Films that contain indium: ionisation energy and band gap

Here are the ionisation energy and band gap for 7 films that contain indium. All values were calculated with PBEsol+D3, using SIESTA. These values were computed on structures that had already been relaxed with PBEsol.

| crystal | crystal structure | film | ionisation energy (eV) | band gap (eV) |
|---|---|---|---|---|
| AlGaInSb3(100) | Imm2 | 4.4 Å | 4.76 | 1.019 |
| GaIn3N4(11-20) | R3m | 8.6 Å | 5.06 | 0.498 |
| AlIn3P4(11-20) | P3m1 | 8.1 Å | 5.38 | 1.783 |
| InAgS2(110) | I-42d | 6.2 Å | 5.87 | 1.616 |
| GaInO3(001) | C2/m | 11.8 Å | 6.44 | 0.541 |
| AlInO3(11-20) | R3c | 10.3 Å | 6.66 | 1.854 |
| LiInF4(010) | Pbcn | 17.6 Å | 9.26 | 3.035 |

The ionisation energy ranges from 4.76 eV for AlGaInSb3(100) to 9.26 eV for LiInF4(010). On the whole, the ionisation energy tends to be higher where the band gap is larger. AlIn3P4(11-20) and GaInO3(001) go against this. The band gap of AlIn3P4(11-20) is larger (1.783 eV against 0.541 eV), but its ionisation energy is lower than that of GaInO3(001) (5.38 eV against 6.44 eV). If you separate the 3 crystals that contain gallium from the others, the mean ionisation energy comes to 5.42 eV for them and 6.79 eV for the rest.